## Tellurium-doped crystals: change in volume per atom and distance to the site's neighbours

This entry covers 9 tellurium-doped crystals. Their change in volume per atom and distance to the site's neighbours were calculated with GFN1-xTB, using tblite.

```json
[
  {"crystal": "B4PN3", "crystal structure": "Pmm2", "defect": "Te-doped, cell of 32 atoms", "change in volume (%)": 4.3, "mean distance to neighbours (Å)": 2.11},
  {"crystal": "Al4SbAsP2", "crystal structure": "R3m", "defect": "Te-doped, cell of 32 atoms", "change in volume (%)": 0.8, "mean distance to neighbours (Å)": 2.62},
  {"crystal": "Al2AsP", "crystal structure": "Cm", "defect": "Te-doped, cell of 72 atoms", "change in volume (%)": 1.6, "mean distance to neighbours (Å)": 2.63},
  {"crystal": "InP", "crystal structure": "zinc blende", "defect": "Te-doped, cell of 32 atoms", "change in volume (%)": 0.8, "mean distance to neighbours (Å)": 2.65},
  {"crystal": "GaAlAs2", "crystal structure": "Cm", "defect": "Te-doped, cell of 24 atoms", "change in volume (%)": 3.9, "mean distance to neighbours (Å)": 2.66},
  {"crystal": "AlInAsP", "crystal structure": "P3m1", "defect": "Te-doped, cell of 36 atoms", "change in volume (%)": 1.2, "mean distance to neighbours (Å)": 2.79},
  {"crystal": "Nb3S4", "crystal structure": "P6_3/m", "defect": "Te-doped, cell of 28 atoms", "change in volume (%)": 3.3, "mean distance to neighbours (Å)": 2.80},
  {"crystal": "In4As3P", "crystal structure": "Pmm2", "defect": "Te-doped, cell of 32 atoms", "change in volume (%)": 2.2, "mean distance to neighbours (Å)": 2.85},
  {"crystal": "Bi2Se", "crystal structure": "I4_1/amd", "defect": "Te-doped, cell of 24 atoms", "change in volume (%)": 0.9, "mean distance to neighbours (Å)": 3.06}
]
```

- The distance to the site's neighbours is largest for Te-doped Bi2Se, with 3.06 Å. It is smallest for Te-doped B4PN3, with 2.11 Å.
- The change in volume per atom and the distance to the site's neighbours show no clear relation in this table.
- The mean distance to the site's neighbours is 2.61 Å for the 6 crystals that contain phosphorus. It is 2.84 Å for the remaining ones.